Point defects in crystals that contain oxygen: calculated gap between filled and empty levels and outward shift of the neighbours

The table below lists the gap between filled and empty levels and outward shift of the neighbours of 12 point defects in crystals that contain oxygen, calculated with PBEsol in Quantum ESPRESSO.

```
crystal     crystal structure                                                                            defect  gap between filled and empty levels (eV)  mean outward shift of neighbours (Å)
Ga2InCuO4               P-6m2                                               In-on-Cu antisite, cell of 32 atoms                                     0.000                                  0.23
SrO                 rock salt                                                      Sr vacancy, cell of 31 atoms                                     0.000                                  0.20
Na3Cr3GeO8               P2/m                                        Cr vacancy (site 2 of 2), cell of 29 atoms                                     0.086                                  0.18
SnPbO3       cubic perovskite                                                      Pb vacancy, cell of 39 atoms                                     0.000                                  0.16
ZnO                 rock salt                                                      Zn vacancy, cell of 31 atoms                                     0.000                                  0.15
Nb2SeCO2                 P2_1                                Nb vacancy (next to 1 C and 3 O), cell of 23 atoms                                     0.000                                  0.10
ZrHfTi2O8                  P2                                 Hf-on-Ti antisite (site 1 of 2), cell of 24 atoms                                     3.166                                  0.08
ZrTiPb2O6                Pmm2                                        O vacancy (next to 2 Zr), cell of 29 atoms                                     0.656                                  0.02
MnSnO4                   P2/m                                         O vacancy (3-fold site), cell of 23 atoms                                     0.206                                 -0.07
Hf2TiSnO8                Immm                               O vacancy (next to 2 Hf and 1 Sn), cell of 23 atoms                                     0.973                                 -0.09
MgZn2O3                  Imm2  O vacancy (site 1 of 3), +1% biaxial strain in the (100) plane, cell of 29 atoms                                     2.199                                 -0.21
As2O5                    Fdd2                                         O vacancy (site 3 of 3), cell of 27 atoms                                     1.464                                 -0.24
```

Of the crystals listed, the In-on-Cu antisite in Ga2InCuO4 has the largest outward shift of the neighbours (0.23 Å) and the O vacancy in As2O5 the smallest (-0.24 Å). The outward shift of the neighbours and the gap between filled and empty levels broadly move in opposite directions: crystals with a larger outward shift of the neighbours mostly show a smaller gap between filled and empty levels. For the Cr vacancy in Na3Cr3GeO8 and the Nb vacancy in Nb2SeCO2 the pattern is reversed: the Cr vacancy in Na3Cr3GeO8 has the larger outward shift of the neighbours (0.18 Å vs 0.10 Å) but the larger gap between filled and empty levels (0.086 eV vs 0.000 eV).